For 7 crystals that contain potassium the table gives minimum direct gap and effective electron mass. The numbers were calculated with LDA, run in VASP. The crystal structures were relaxed beforehand with PBE, a different method from the one used here. The formula alone gives the mean atomic mass. It does not depend on the calculations.

```
crystal	structure	mean atomic mass (u)	minimum direct gap (eV)	electron mass (mₑ)
K4TaSbO6	P3	46	2.97	1.39
KNaPdH4	I-4m2	25	2.14	0.62
K4VSbO6	P3	35	1.72	1.49
KBiTe2	R-3m	126	1.10	0.13
K5AgS3	P-62m	44	1.03	0.28
KIn2AgS4	I-4	63	0.84	0.15
KIn2AgTe4	I-4	111	0.31	0.07
```

A larger effective electron mass usually comes with a lower mean atomic mass here, with some exceptions. K4TaSbO6 breaks this: its effective electron mass is larger than that of KNaPdH4, 1.39 mₑ against 0.62 mₑ, yet its mean atomic mass is higher, 46 u against 25 u. Looking at effective electron mass, the range runs from 0.07 mₑ for KIn2AgTe4 up to 1.49 mₑ for K4VSbO6.